# Crystals that contain oxygen and their band gap and effective electron mass

For 9 crystals that contain oxygen, we calculated the band gap and effective electron mass with r2SCAN, running GPAW. Here is what came out. The mean atomic mass in the table follows from the formula alone, so no calculation was needed for it.

```
crystal     structure  mean atomic mass (u)  band gap (eV)  electron mass (mₑ)
Zr2HfTiO8          P2                    45          3.436                 0.9
SiO2           C222_1                    20          6.376                 0.6
Sr3ZnO4          Cmmm                    49          2.522                 0.3
WSnO4           P2_13                    61          3.836                 4.3
SrCaHfPbO6      F-43m                    61          3.344                 0.3
Ca3SiO           Imma                    33          0.352                 0.1
Ca2WTeO8          I-4                    43          3.685                 1.2
MgAlInO4          R3m                    33          3.315                 0.3
Zn4SiGeO8         I-4                    35          2.960                 0.3
```

The effective electron mass ranges from 0.1 mₑ for Ca3SiO up to 4.3 mₑ for WSnO4. On the whole, the effective electron mass follows the band gap upward, although some crystals may not fit the trend. The trend does not hold for SiO2 compared with Ca2WTeO8. With 6.376 eV against 3.685 eV, SiO2 has the larger band gap, but its effective electron mass of 0.6 mₑ is smaller than that of Ca2WTeO8, which is 1.2 mₑ.